Computed with PET-MAD-S 1.6 (UPET 0.3.1): mean nearest-neighbour distance and lattice parameter b for 7 crystals of space group Immm that contain selenium.

| crystal | mean nearest-neighbour distance (Å) | b (Å) |
|---|---|---|
| Pb5Se4S | 3.053 | 6.1472 |
| SnPb2Se3 | 3.050 | 6.1376 |
| Pb3Se2S | 3.030 | 6.1202 |
| Sn3Se2S | 2.956 | 5.9688 |
| Lu2Se3 | 2.793 | 5.5646 |
| Ge3Se2S | 2.759 | 5.5728 |
| NbPSe | 2.530 | 4.8382 |

The largest mean nearest-neighbour distance belongs to Pb5Se4S (3.053 Å) and the smallest to NbPSe (2.530 Å). Where the lattice parameter b is larger, the mean nearest-neighbour distance is mostly larger as well. An exception: Ge3Se2S has a larger lattice parameter b than Lu2Se3 (5.5728 Å, 5.5646 Å), and still its mean nearest-neighbour distance is smaller (2.759 Å, 2.793 Å). In the series Ge3Se2S 2.759 Å, Sn3Se2S 2.956 Å, Pb3Se2S 3.030 Å, the mean nearest-neighbour distance increases with every step down the group.